Using VASP with PBEsol, I obtained the distance to the site's neighbours and change in volume per atom of 16 point defects in crystals that contain arsenic, listed in the table below.

| crystal | crystal structure | defect | mean distance to neighbours (Å) | change in volume (%) |
|---|---|---|---|---|
| Al4SbAs3 | P-43m | Se-doped, cell of 32 atoms | 2.56 | 0.0 |
| Al2AsP | R3m | Se-doped, cell of 52 atoms | 2.52 | -0.3 |
| RbZn4As3 | P4/mmm | Si-doped, cell of 32 atoms | 2.53 | -1.0 |
| Ga7As3P4 | R3 | In-doped, cell of 28 atoms | 2.55 | 1.7 |
| Al3InAs4 | P-43m | S-doped, cell of 32 atoms | 2.50 | -0.7 |
| In6SbAs5 | P3m1 | 5.56% Cd | 2.63 | -0.3 |
| AlBAs2 | P3m1 | Be-doped, cell of 36 atoms | 2.21 | -2.4 |
| Mg2AsI | P3m1 | Au-doped, −0.75% biaxial strain in the (0001) plane, cell of 36 atoms | 2.52 | -0.1 |
| Nb4AsP3 | Pmm2 | 25% Zr, −2% biaxial strain in the (001) plane | 2.62 | 3.3 |
| GaMoAs | Fmm2 | 20% Sb, +0.8% biaxial strain in the (110) plane | 2.93 | 1.4 |
| Ga2In3As3P2 | R3m | 11.1% Te | 2.80 | 2.5 |
| Ga2In4As5P | P3m1 | S-doped, cell of 36 atoms | 2.62 | 0.3 |
| Ga2InAs2P | Imm2 | 25% S | 2.51 | 0.9 |
| Ga3In2As5 | R3m | 20% Bi | 2.82 | 6.8 |
| AgAsPI | Pmm2 | Si-doped, cell of 32 atoms | 2.31 | -0.4 |
| AlIn3As4 | P-43m | Ti-doped, cell of 32 atoms | 2.51 | -0.7 |

In this set, the distance to the site's neighbours is largest for GaMoAs with 20% Sb and smallest for Be-doped AlBAs2. As a rule, though with some exceptions, I find a larger change in volume per atom for crystals whose distance to the site's neighbours is larger. For In6SbAs5 with 5.56% Cd and Ga2InAs2P with 25% S, the trend is reversed: In6SbAs5 with 5.56% Cd has the larger distance to the site's neighbours of the two (2.63 Å and 2.51 Å), but the change in volume per atom of In6SbAs5 with 5.56% Cd (-0.3 %) is smaller than that of Ga2InAs2P with 25% S (0.9 %). Another exception concerns Si-doped RbZn4As3 and Si-doped AgAsPI. Although the distance to the site's neighbours of Si-doped RbZn4As3 is larger (2.53 Å compared with 2.31 Å), its change in volume per atom (-1.0 %) is smaller than that of Si-doped AgAsPI (-0.4 %). Ga2In3As3P2 with 11.1% Te and Ga3In2As5 with 20% Bi have nearly the same distance to the site's neighbours (2.80 Å and 2.82 Å), but clearly different changes in volume per atom (2.5 % and 6.8 %).